## Table of calculated density and volume per atom: crystals of space group Fm-3m

For 7 crystals of space group Fm-3m, the density and volume per atom were calculated with PBE using the unnamed plane-wave code, and the results are given in the table.

```
crystal      density (g/cm³)  volume per atom (Å³)
CoSi2                   4.96                  12.8
Cs2ScRuC6N6             2.97                  19.8
AgRhI6                  4.52                  44.6
Mn3Sn                   8.16                  14.4
Li3Sb                   3.38                  17.5
AgSi3                   4.90                  16.3
Co3Bi                  11.16                  14.3
```

An inverse relation between density and volume per atom is seen: the crystals with a higher density mostly show a smaller volume per atom. The tendency does not hold for AgRhI6 and Cs2ScRuC6N6. With a density of 4.52 g/cm³, AgRhI6 exceeds Cs2ScRuC6N6 (2.97 g/cm³), but its volume per atom, 44.6 Å³, is larger than that of Cs2ScRuC6N6, 19.8 Å³. That AgRhI6 is denser than Cs2ScRuC6N6 despite its larger volume per atom follows from the mean atomic mass: 122 u for AgRhI6, compared with 35 u for Cs2ScRuC6N6. Values of the volume per atom range from 12.8 Å³ for CoSi2 to 44.6 Å³ for AgRhI6.

PBE usually gives volumes slightly larger than measured, and thus densities that are slightly too low.